### Volume per atom and minimum optical phonon frequency of crystals of space group P4/mmm

For 12 crystals of space group P4/mmm we compute the volume per atom and minimum optical phonon frequency with PBEsol, using SIESTA 5.4.2, and collect the results in the table below.

```
crystal    volume per atom (Å³)  min. optical phonon at Γ (cm⁻¹)
ScH2F                    14.953                           −371.8
YSc2N3                   12.355                           −119.5
GaSb                     23.398                             29.8
YInF6                    19.227                             44.0
Sr2TiNbO6                12.401                             99.0
AlSb                     22.139                            112.4
ScInN2                   12.071                            148.8
Hf2CN                    11.846                            157.8
ZrHfC2                   12.526                            188.7
Zr2CN                    12.336                            217.2
ZrTiCN                   11.173                            234.9
Ti2CN                     9.643                            299.4
```

For the minimum optical phonon frequency, Ti2CN marks the upper end of the table at 299.4 cm⁻¹, and ScH2F marks the lower end at −371.8 cm⁻¹. The minimum optical phonon frequency and the volume per atom largely run against each other: where the minimum optical phonon frequency is higher, the volume per atom is usually smaller. Compare AlSb with YSc2N3. The minimum optical phonon frequency of AlSb is higher (112.4 cm⁻¹ against −119.5 cm⁻¹), while its volume per atom is larger (22.139 Å³ against 12.355 Å³). The series Ti2CN 299.4 cm⁻¹, Zr2CN 217.2 cm⁻¹, Hf2CN 157.8 cm⁻¹ changes only one element, moving down its group, and the minimum optical phonon frequency drops at each step.

We follow the usual convention and print imaginary phonon frequencies as negative values. Any such value tells us that the structure is unstable as it stands.